Calculated mean nearest-neighbour distances are given for 13 crystals that contain iodine. The calculations used PET-MAD-S 1.6+D3(BJ) and were run in UPET. The mean atomic mass is not a calculated quantity. It follows directly from the chemical formula.

```
crystal           structure  mean nearest-neighbour distance (Å)  mean atomic mass (u)
CsI               rock salt                                 3.84                 129.9
CsPbI3     cubic perovskite                                 3.41                 144.2
CaI2              CdI2 type                                 3.13                  98.0
BiI                    C2/m                                 3.08                 167.9
SbI3                   P6_3                                 2.86                 125.6
AgI             zinc blende                                 2.82                 117.4
InI3                 P2_1/c                                 2.71                 123.9
LiAuIBr                P3m1                                 2.66                 102.7
AuI                P4_2/ncm                                 2.65                 161.9
As4Se3SI4                Pm                                 2.58                  89.7
Be4I5Br3                 P1                                 2.28                  75.9
Be2PI                   R3m                                 2.19                  44.0
IClF6                    Cm                                 1.85                  34.5
```

Of the crystals listed, CsI has the largest mean nearest-neighbour distance, at 3.84 Å, and IClF6 the smallest, at 1.85 Å. In general, the mean atomic mass is higher where the mean nearest-neighbour distance is larger. The relation is a tendency, not a rule. CaI2 and AuI do not follow this tendency. CaI2 has the larger mean nearest-neighbour distance (3.13 Å against 2.65 Å), but its mean atomic mass (98.0 u) is lower than that of AuI (161.9 u).